# Calculated lattice parameter a, maximum zone-centre phonon frequency without LO shift, minimum optical phonon frequency and band gap of crystals of space group Ima2

The table lists the lattice parameter a, maximum zone-centre phonon frequency without LO shift, minimum optical phonon frequency and band gap of 6 crystals of space group Ima2. All values were calculated with PBE+D3(BJ) in VASP.

```
crystal   a (Å)  max. phonon at Γ, no LO shift (cm⁻¹)  min. optical phonon at Γ (cm⁻¹)  band gap (eV)
SiPI     5.8969                                 569.3                            67.71          0.201
SiPBr    5.7339                                 597.5                            79.70          0.951
SiAsCl   5.7339                                 499.9                           -62.49          1.049
SiPCl    5.6133                                 617.5                            68.85          1.396
BeIBr    5.7219                                 546.6                            37.77          4.458
BeBrCl   5.3368                                 648.9                            50.44          5.782
```

In most cases, a larger band gap goes with a smaller lattice parameter a. BeIBr runs against this tendency when compared with SiPCl. Its band gap is larger, with 4.458 eV as opposed to 1.396 eV. Its lattice parameter a, however, is larger, with 5.7219 Å as opposed to 5.6133 Å. A single element is replaced by the next one down its group in the series SiPCl 5.6133 Å, SiPBr 5.7339 Å, SiPI 5.8969 Å. Each replacement raises the lattice parameter a. PBE+D3(BJ) tends to underestimate band gaps relative to measurement. A structure with an imaginary phonon frequency is not stable in its present form. In the table, such frequencies appear as negative values.